Calculated mean nearest-neighbour distance and band gap of crystals of space group R-3c

The table below lists the calculated mean nearest-neighbour distance and band gap of 9 crystals of space group R-3c. All values were obtained with PBE in GPAW.

```
crystal  mean nearest-neighbour distance (Å)  band gap (eV)
KLiBr3                                2.8437            0.0
YAlO3                                 1.9772            5.0
TlFeO3                                2.0350            0.0
CaCO3                                 1.5148            5.1
MnCO3                                 1.4803            2.4
Fe2S3                                 2.2569            0.0
AlBiO3                                2.0257            2.5
Ag2I3                                 2.9869            0.0
Sc2Se3                                2.6929            1.1
```

TlFeO3 and AlBiO3 have nearly the same mean nearest-neighbour distance (2.0350 Å and 2.0257 Å), but their band gap differs clearly: 0.0 eV against 2.5 eV. The mean nearest-neighbour distance and the band gap tend to move in opposite directions: a larger mean nearest-neighbour distance usually comes with a smaller band gap. Against this trend, YAlO3 has a larger mean nearest-neighbour distance than MnCO3 (1.9772 Å versus 1.4803 Å), and still the band gap of YAlO3 is larger: 5.0 eV against 2.4 eV. Averaged over the 5 crystals that contain oxygen, the band gap is 3.0 eV. For the remaining crystals the average is 0.3 eV.